Crystals that contain sulfur: calculated effective electron mass and minimum direct gap

The effective electron mass and minimum direct gap of 7 crystals that contain sulfur were calculated with TASK, using VASP 6.6.1, and are collected in the table. Structural relaxation preceded the calculations and was carried out with HSE06.

\begin{tabular}{lrrr}
\hline
crystal & structure & electron mass (mₑ) & minimum direct gap (eV) \\
\hline
CdS & zinc blende & 0.21 & 2.60 \\
CaAg2S2 & P-3m1 & 0.26 & 1.98 \\
Cd6SeS5 & P-62m & 0.29 & 1.90 \\
GaCuS2 & R-3m & 0.32 & 1.99 \\
Ca6SeS5 & P-62m & 0.55 & 4.14 \\
MgGeS3 & R-3 & 0.58 & 1.95 \\
HfS2 & Pca2\_1 & 0.79 & 2.27 \\
\hline
\end{tabular}

The smallest effective electron mass in the table is that of CdS (0.21 mₑ), and the largest effective electron mass is that of HfS2 (0.79 mₑ). In this set, minimum direct gap and effective electron mass do not appear to be related in any clear way. CaAg2S2 (1.98 eV) and MgGeS3 (1.95 eV) are nearly matched in minimum direct gap. Their effective electron mass, by contrast, is 0.26 mₑ and 0.58 mₑ, respectively.